**Crystals that contain carbon: calculated bulk modulus, formation energy, density and Young's modulus**

This memo covers 7 crystals that contain carbon. Their bulk modulus, formation energy, density and Young's modulus come from PBE+D3 calculations run in CP2K 2026.2 and are given in the table that follows.

| crystal | structure | bulk modulus (GPa) | formation energy (eV/atom) | density (g/cm³) | Young's modulus (GPa) |
|---|---|---|---|---|---|
| GePb3C2 | Imm2 | 58 | 1.1846 | 8.67 | 79.89 |
| ZnSnSeC | I2_12_12_1 | 78 | 0.2605 | 5.79 | 95.98 |
| GeSn3C2 | Imm2 | 82 | 0.7856 | 6.20 | 134.76 |
| RbC8 | P6/mmm | 93 | -0.1065 | 2.44 | 162.63 |
| SiSnC2 | R3m | 133 | 0.6826 | 5.10 | 229.36 |
| SiSnC2 | P6_3mc | 158 | 0.4662 | 5.33 | 292.01 |
| SiC | zinc blende | 218 | -0.2655 | 3.21 | 450.91 |

The table shows a positive tendency between formation energy and density. A higher formation energy mostly comes with a higher density. SiSnC2 (R3m) and ZnSnSeC go against this tendency. The formation energy of SiSnC2 (R3m) (0.6826 eV/atom) is higher than that of ZnSnSeC (0.2605 eV/atom), yet its density (5.10 g/cm³) is lower than the density of ZnSnSeC (5.79 g/cm³). Of the crystals listed, GePb3C2 has the highest density (8.67 g/cm³) and RbC8 has the lowest density (2.44 g/cm³).